## Results for crystals of space group R-3: lattice parameter c and minimum direct gap

The lattice parameter c and minimum direct gap of 9 crystals of space group R-3 were computed with PBE+D3(BJ). GPAW was used for all runs, and the table shows the results.

```
crystal,c (Å),minimum direct gap (eV)
AlGaO3,13.378,3.954
ZrHf2S6,17.227,1.469
CdSnS3,17.634,0.747
ZnSnS3,17.845,1.275
GeSn2Se6,17.854,0.485
HgSnS3,18.144,0.629
MgSbSe3,20.185,1.095
SbI3,20.478,2.010
SrSbSe3,21.134,1.558
```

Of all crystals in the table, AlGaO3 has the largest minimum direct gap and GeSn2Se6 the smallest. Across these crystals, the minimum direct gap says little about the lattice parameter c. Consider the series ZnSnS3 1.275 eV, CdSnS3 0.747 eV, HgSnS3 0.629 eV. One element moves down its group, and the minimum direct gap goes down each time.